**Distance to the site's neighbours and change in volume per atom of point defects in crystals that contain arsenic**

Using UPET 0.3.1 at the PET-MAD-S 1.6 level, we obtain the distance to the site's neighbours and change in volume per atom for 7 point defects in crystals that contain arsenic. The table below summarizes them.

| crystal | crystal structure | defect | mean distance to neighbours (Å) | change in volume (%) |
|---|---|---|---|---|
| Al3Ga2SbAs4 | R3m | Si-doped, cell of 40 atoms | 2.4307 | -0.283 |
| GaInAsP | P3m1 | 12.5% Si | 2.4516 | 0.281 |
| Al3In3SbAs5 | Cm | 11.1% Zn | 2.4771 | -0.275 |
| AlGa2As2N | Pm | Cd-doped, cell of 24 atoms | 2.4948 | 1.459 |
| AlGa2As2P | Cm | 16.7% Cd, −1% biaxial strain in the (001) plane | 2.5385 | 0.667 |
| Al5As4P | Imm2 | Sn-doped, cell of 30 atoms | 2.5875 | 1.885 |
| AlGaIn2As4 | Pmm2 | Sn-doped, cell of 32 atoms | 2.6314 | 1.713 |

As a rule, though not without exception, the crystals with the larger change in volume per atom also show the larger distance to the site's neighbours. Compare GaInAsP with 12.5% Si with Al3In3SbAs5 with 11.1% Zn. The change in volume per atom of GaInAsP with 12.5% Si is larger (0.281 % against -0.275 %), while its distance to the site's neighbours is smaller (2.4516 Å against 2.4771 Å). Sn-doped Al5As4P shows the largest change in volume per atom in the table (1.885 %), while Si-doped Al3Ga2SbAs4 shows the smallest (-0.283 %).